The change in volume per atom, density of states near the Fermi level, substitution energy and distance to the site's neighbours of 9 point defects in crystals that contain silicon follow. They were calculated with the unnamed plane-wave code, using r2SCAN.

```
crystal    crystal structure                      defect  change in volume (%)  DOS within 0.4 eV of the Fermi level (states/eV per atom)  substitution energy (eV)  mean distance to neighbours (Å)
WSi2                  I4/mmm  Be-doped, cell of 27 atoms                -0.732                                                      0.214                     0.558                            2.586
Sc5Si3              P6_3/mcm  Zr-doped, cell of 48 atoms                 0.015                                                      0.618                     0.119                            2.851
Si5Ge6Pb                P3m1  As-doped, cell of 36 atoms                 0.312                                                      0.189                    -0.109                            2.603
Si3Ge3SnC               Pmm2   N-doped, cell of 32 atoms                 0.433                                                      0.146                    -1.519                            2.153
TaSi4C5                 P3m1  Sb-doped, cell of 40 atoms                 0.516                                                      0.181                     3.346                            2.145
CoSi2               fluorite  Rh-doped, cell of 24 atoms                 1.130                                                      0.334                     0.686                            2.332
UOs2Si2               I4/mmm  Sb-doped, cell of 40 atoms                 1.621                                                      0.576                     2.030                            2.567
TiSi2                 P6_222  Zr-doped, cell of 27 atoms                 2.238                                                      0.387                     0.369                            2.743
NiSi2               fluorite  Zn-doped, cell of 24 atoms                 3.494                                                      0.299                     3.241                            2.447
```

The density of states near the Fermi level ranges from 0.146 states/eV per atom for N-doped Si3Ge3SnC to 0.618 states/eV per atom for Zr-doped Sc5Si3. In most cases a higher density of states near the Fermi level goes with a larger distance to the site's neighbours. This is a tendency, not a law. Not every pair fits. For Rh-doped CoSi2 the density of states near the Fermi level is 0.334 states/eV per atom and the distance to the site's neighbours is 2.332 Å. For As-doped Si5Ge6Pb they are 0.189 states/eV per atom and 2.603 Å. The distance to the site's neighbours of Rh-doped CoSi2 is smaller, although its density of states near the Fermi level is higher. We treat neutral defects only. The reference for exchanged atoms is the pure elements.